# Point defects in crystals that contain arsenic, calculated maximum gap near the Fermi level, defect formation energy and outward shift of the neighbours

Listed below are the maximum gap near the Fermi level, defect formation energy and outward shift of the neighbours of 10 point defects in crystals that contain arsenic. All values were obtained from calculations with PBEsol in VASP.

```
crystal,crystal structure,defect,max. gap near the Fermi level (eV),defect formation energy (eV),mean outward shift of neighbours (Å)
AlGa4AsP4,Cm,"As-on-P antisite (site 1 of 4), cell of 30 atoms",1.4,0.244,0.07
Al6AsP5,P-4m2,"P-on-As antisite, cell of 48 atoms",1.3,-0.315,-0.06
AlGa2As2P,I-4m2,"As-on-P antisite, cell of 30 atoms",1.2,0.144,0.07
Al2AsP,P-4m2,"As-on-P antisite, cell of 32 atoms",1.1,0.267,0.06
AlInAsP,Cm,"In-on-Al antisite (next to 1 As and 3 P), cell of 36 atoms",1.0,0.597,0.14
GaAl3As4,R3m,"Al vacancy (site 3 of 3), −2% biaxial strain in the (0001) plane, cell of 31 atoms",0.9,3.571,-0.20
AlGaInAs3,Imm2,"As vacancy (next to 2 Al and 2 Ga), cell of 29 atoms",0.7,3.585,-0.20
Al3In2As5,Imm2,"In vacancy, cell of 29 atoms",0.5,3.376,-0.38
Ga4As3P,P-43m,"As vacancy, cell of 31 atoms",0.4,3.258,-0.27
Al4As3P,Pmm2,"As-on-Al antisite (next to 2 As and 2 P), cell of 32 atoms",0.3,2.335,0.13
```

For most entries, a higher defect formation energy is accompanied by a smaller maximum gap near the Fermi level. This does not hold for the Al vacancy in GaAl3As4 and the As-on-Al antisite in Al4As3P. The defect formation energy of the Al vacancy in GaAl3As4 is higher (3.571 eV against 2.335 eV), but its maximum gap near the Fermi level is larger (0.9 eV against 0.3 eV). The largest maximum gap near the Fermi level in the table is found for the As-on-P antisite in AlGa4AsP4 (1.4 eV), the smallest for the As-on-Al antisite in Al4As3P (0.3 eV). Only neutral defects were considered, and the pure elements were taken as the source and sink of the exchanged atoms.